**Formation energy and volume per atom for a set of crystals that contain sulfur**

For 14 crystals that contain sulfur, the formation energy and volume per atom were calculated with PBE+D3(BJ) using VASP, and the results are collected in the following table.

\begin{tabular}{lrrr}
\hline
crystal & structure & formation energy (eV/atom) & volume per atom (Å³) \\
\hline
ZrHfTaNbS8 & P2/m & -1.38 & 19.79 \\
VSn2S6 & P-3m1 & -0.60 & 20.57 \\
Ti2SeS3 & P-3m1 & -1.34 & 18.60 \\
Nb2PtSn2S10 & Cm & -0.69 & 20.99 \\
SnS2 & I-42d & -0.42 & 26.46 \\
ZrVS4 & P-6m2 & -1.14 & 19.01 \\
Mo2SeS3 & R3m & -0.92 & 17.74 \\
VWMo2S3O5 & Cm & -1.54 & 13.76 \\
Al4In4Te2Se3S3 & P3m1 & -0.50 & 26.82 \\
SnS2 & Fd-3m & -0.52 & 23.10 \\
Bi2SeS2 & Pm & -0.44 & 26.45 \\
W4Se7S & Cm & -0.60 & 19.57 \\
NbReW2S8 & P3m1 & -0.86 & 17.56 \\
NbW2MoSe5S3 & Pm & -0.79 & 19.20 \\
\hline
\end{tabular}

At one end of the range lies Al4In4Te2Se3S3, with a volume per atom of 26.82 Å³. At the other lies VWMo2S3O5, with 13.76 Å³. In most cases, a crystal with a higher formation energy also has a larger volume per atom. An exception to the tendency is found in NbReW2S8 and ZrHfTaNbS8, where the formation energy is higher for NbReW2S8 (-0.86 eV/atom versus -1.38 eV/atom) while the volume per atom of NbReW2S8 is smaller (17.56 Å³ versus 19.79 Å³). Taken on their own, the 3 crystals that contain molybdenum give a mean volume per atom of 16.90 Å³, against 21.72 Å³ for the rest.